## The formation energy and density of crystals that contain gold

Below you will find 13 crystals that contain gold, each with its formation energy and density. These numbers were calculated, not measured: the method is PBE, and the program is CP2K 2026.2.

| crystal | structure | formation energy (eV/atom) | density (g/cm³) |
|---|---|---|---|
| Au2PbS3 | Cc | -0.039 | 5.507 |
| GaAuBi2 | P4/mmm | 0.097 | 11.190 |
| Cs2AgAuO2 | Amm2 | -0.789 | 5.176 |
| CdAuSi8 | Cmmm | 0.261 | 4.801 |
| AgAu | R-3m | -0.053 | 14.265 |
| AuSn2Sb2 | Aea2 | 0.052 | 8.236 |
| Sr2CrAuO4 | P4/mmm | -1.780 | 6.710 |
| YAuAs2 | P4/nmm | -0.759 | 8.768 |
| AuSn2SbS5 | P3m1 | -0.170 | 5.433 |
| In5Ag4Au2Sn | Cm | -0.022 | 9.465 |
| LiAu | CsCl type | -0.523 | 11.240 |
| Rb2InAuI6 | P4/mmm | -0.929 | 4.813 |
| AuSn2Sb2 | Pban | 0.062 | 8.250 |

If you compare the formation energy with the density, no clear pattern shows up in this table. The formation energy runs from -1.780 eV/atom for Sr2CrAuO4 up to 0.261 eV/atom for CdAuSi8.

Calculations of this kind say nothing about whether each of these crystals can be made, and some of them exist only on paper.